The table covers 12 crystals that contain silicon. Its columns give the mean nearest-neighbour distance and density, computed with PBE in GPAW. Bear in mind that the mean atomic mass is not a computed value. The formula fixes it.

| crystal | mean nearest-neighbour distance (Å) | mean atomic mass (u) | density (g/cm³) |
|---|---|---|---|
| ZrNiSi2Ge2 (F222) | 2.69 | 58.56 | 6.126 |
| Si2Ge3Pb5 (Cm) | 2.66 | 131.01 | 6.769 |
| HfTiSi3Ge (C2) | 2.62 | 63.87 | 6.726 |
| Ti2PdPtSiGe (P-4m2) | 2.56 | 82.99 | 7.926 |
| ZrPt3Si2Ge2 (Pm) | 2.51 | 109.74 | 10.524 |
| TiVSi4 (F222) | 2.51 | 35.19 | 4.325 |
| HfSi4Ge6Sn (C222) | 2.47 | 70.44 | 4.795 |
| VSi (Pnma) | 2.43 | 39.51 | 4.931 |
| HfSiGeS6 (P2) | 2.20 | 52.40 | 2.648 |
| W2SiGeO8 (Pmmm) | 1.90 | 49.70 | 7.960 |
| Si5SnC4 (Cm) | 1.88 | 30.72 | 3.844 |
| SnSiO4 (I-4) | 1.70 | 35.13 | 3.161 |

The largest mean nearest-neighbour distance belongs to ZrNiSi2Ge2, with 2.69 Å. The smallest mean nearest-neighbour distance belongs to SnSiO4, with 1.70 Å. Crystals with a higher mean atomic mass tend to have a larger mean nearest-neighbour distance as well. The rule is not strict. Compare ZrPt3Si2Ge2 and ZrNiSi2Ge2. ZrPt3Si2Ge2 has the higher mean atomic mass, 109.74 u against 58.56 u. But its mean nearest-neighbour distance, 2.51 Å, is smaller than the 2.69 Å of ZrNiSi2Ge2. Another counter-example is HfSiGeS6 compared with TiVSi4. The higher mean atomic mass belongs to HfSiGeS6, with 52.40 u against 35.19 u. Even so, HfSiGeS6 has a mean nearest-neighbour distance of 2.20 Å, which is smaller than the 2.51 Å of TiVSi4. TiVSi4 has a mean atomic mass of 35.19 u, and SnSiO4 one of 35.13 u. That is nearly the same. Yet the mean nearest-neighbour distance is 2.51 Å for TiVSi4 and 1.70 Å for SnSiO4. Not all of these crystals are known to be makeable. Some exist only on paper, and these calculations do not settle the matter.